The table lists the band gaps of 6 crystals of space group Ia-3, calculated with PBE in FLEUR. Structural relaxation was done separately, with PBEsol. No calculation is needed for the mean atomic mass, which the formula fixes.

```
crystal  mean atomic mass (u)  band gap (eV)
La2O3                      65            3.6
Si                         28            0.0
C                          12            2.4
In2O3                      56            1.1
Sn                        119            0.0
Y2O3                       45            4.3
```

Here the band gap does not follow the mean atomic mass in any obvious way. The 3 crystals that contain oxygen have a mean band gap of 3.0 eV, the others 0.8 eV.